## Films with (110) faces that contain oxygen: surface energy and mean nearest-neighbour distance

All surface energy and mean nearest-neighbour distance values in the following table come from SevenNet-l3i5 calculations in SevenNet. The table covers 15 films with (110) faces that contain oxygen.

```
crystal	crystal structure	film	surface energy (J/m²)	mean nearest-neighbour distance (Å)
MgO(110)	rock salt	4.5 Å	2.18	2.0855
NiO(110)	rock salt	7.4 Å	2.04	2.0380
SiO2(110)	I-4	12.5 Å	1.60	1.6065
CdO(110)	rock salt	20.3 Å	1.14	2.3462
IrO2(110)	I4_1/amd	5.5 Å	1.12	1.9316
MgZn2O3(110)	Cmc2_1	9.7 Å	1.04	1.9425
Li2SiO3(110)	Cmc2_1	9.3 Å	0.91	1.7154
ZnO(110)	zinc blende	6.5 Å	0.88	1.9325
LaSO(110)	Cmce	13.4 Å	0.80	2.2371
ScPO4(110)	I4_1/amd	7.0 Å	0.79	1.6550
BaO(110)	rock salt	11.9 Å	0.66	2.5648
Ca3CdO4(110)	P4/mmm	7.1 Å	0.61	2.3712
TiO2(110)	C2/m	10.7 Å	0.58	1.8353
WSnO4(110)	I4_1md	4.8 Å	0.57	1.8852
LiNO2(110)	Imm2	13.9 Å	0.06	1.4829
```

In this table, surface energy and mean nearest-neighbour distance are not related in any clear way. LaSO(110) and ScPO4(110) have nearly the same surface energy (0.80 J/m² and 0.79 J/m²) but clearly different mean nearest-neighbour distances (2.2371 Å and 1.6550 Å).